Films that contain cobalt: calculated density of states near the Fermi level, work function and net spin moment per atom

For 6 films that contain cobalt, the density of states near the Fermi level, work function and net spin moment per atom were calculated with RPBE using VASP 6.6.1, and the values are given below. Prior to these calculations, all structures were relaxed with PBE.

```json
[
  {"crystal": "CoRh(11-20)", "crystal structure": "WC type", "film": "8.0 Å", "DOS within 0.2 eV of the Fermi level (states/eV per atom)": 1.3, "work function (eV)": 4.234, "net moment per atom (μB)": 1.37},
  {"crystal": "Co2Rh(10-10)", "crystal structure": "CdI2 type", "film": "11.3 Å", "DOS within 0.2 eV of the Fermi level (states/eV per atom)": 1.3, "work function (eV)": 4.438, "net moment per atom (μB)": 1.40},
  {"crystal": "Co2PdPt(110)", "crystal structure": "Pmmm", "film": "8.7 Å", "DOS within 0.2 eV of the Fermi level (states/eV per atom)": 1.3, "work function (eV)": 4.861, "net moment per atom (μB)": 1.16},
  {"crystal": "CoAg(11-20)", "crystal structure": "WC type", "film": "6.8 Å", "DOS within 0.2 eV of the Fermi level (states/eV per atom)": 1.0, "work function (eV)": 4.113, "net moment per atom (μB)": 0.87},
  {"crystal": "CoCu2(001)", "crystal structure": "I4/mmm", "film": "16.9 Å", "DOS within 0.2 eV of the Fermi level (states/eV per atom)": 0.9, "work function (eV)": 4.370, "net moment per atom (μB)": 0.55},
  {"crystal": "SrCo2As2(101)", "crystal structure": "I4/mmm", "film": "11.3 Å", "DOS within 0.2 eV of the Fermi level (states/eV per atom)": 0.8, "work function (eV)": 4.111, "net moment per atom (μB)": 0.00}
]
```

Crystals with a higher density of states near the Fermi level tend to have a larger net spin moment per atom as well. For Co2Rh(10-10) a net spin moment per atom of 1.40 μB was obtained, the largest in the set, and for SrCo2As2(101) one of 0.00 μB, the smallest.